Here you find 13 point defects in crystals that contain platinum. For each of them, the maximum shift of a host atom, defect formation energy, outward shift of the neighbours and density of states near the Fermi level were calculated with PBEsol in the unnamed plane-wave code, and the table shows the results.

| crystal | crystal structure | defect | max. shift of a host atom (Å) | defect formation energy (eV) | mean outward shift of neighbours (Å) | DOS within 0.4 eV of the Fermi level (states/eV per atom) |
|---|---|---|---|---|---|---|
| PtIrSiGe | Pmc2_1 | Pt vacancy, cell of 31 atoms | 0.241 | 2.307 | -0.053 | 0.22 |
| Al3Pt2 | P-3m1 | Al vacancy (11-fold site), −0.8% biaxial strain in the (0001) plane, cell of 44 atoms | 0.174 | 2.753 | -0.044 | 0.23 |
| CoPt3Si2Ge2 | Pm | Pt-on-Co antisite, cell of 32 atoms | 0.155 | -0.092 | 0.077 | 0.27 |
| PdPtSiGe | Pmc2_1 | Pd vacancy, cell of 31 atoms | 0.248 | 1.685 | -0.087 | 0.28 |
| CoNiPt2Si4 | Pm | Co-on-Pt antisite (next to 2 Co, 2 Pt and 6 Si), cell of 32 atoms | 0.151 | 0.378 | -0.071 | 0.28 |
| LiZn3CdPt3 | P-4m2 | Zn vacancy (next to 4 Cd, 4 Pt and 4 Zn), cell of 31 atoms | 0.267 | 0.704 | -0.055 | 0.34 |
| Pt3Sn4 | R-3m | Sn vacancy (7-fold site), cell of 27 atoms | 0.225 | 1.468 | -0.041 | 0.35 |
| Zr2PtIr3Si4 | P-4m2 | Ir-on-Zr antisite, cell of 40 atoms | 0.162 | 3.899 | -0.022 | 0.42 |
| MgNbPt2 | P4/mmm | Nb-on-Mg antisite, cell of 32 atoms | 0.050 | 1.544 | -0.006 | 0.55 |
| La8Pt5Ir | I-4 | Pt-on-La antisite (next to 3 Pt), cell of 28 atoms | 0.770 | 0.806 | -0.708 | 0.74 |
| Sc2MnPt9 | P4/mmm | Mn-on-Sc antisite, cell of 24 atoms | 0.031 | 3.110 | -0.020 | 0.74 |
| FeNi4Pd2Pt | P4mm | Fe-on-Ni antisite (next to 4 Ni, 4 Pd and 4 Pt), cell of 32 atoms | 0.010 | -0.265 | 0.001 | 1.15 |
| PdPt2 | I4/mmm | Pt vacancy, cell of 26 atoms | 0.071 | 1.185 | -0.054 | 1.50 |

No clear connection between the defect formation energy and the density of states near the Fermi level can be seen in this table. Among the crystals in the table, 3 contain iridium. Their mean defect formation energy is 2.337 eV, compared with 1.247 eV for all others. Of all crystals in the table, the Ir-on-Zr antisite in Zr2PtIr3Si4 has the highest defect formation energy (3.899 eV), and the Fe-on-Ni antisite in FeNi4Pd2Pt has the lowest defect formation energy (-0.265 eV). The defects are neutral, and their energies are given for atoms exchanged with the pure elements.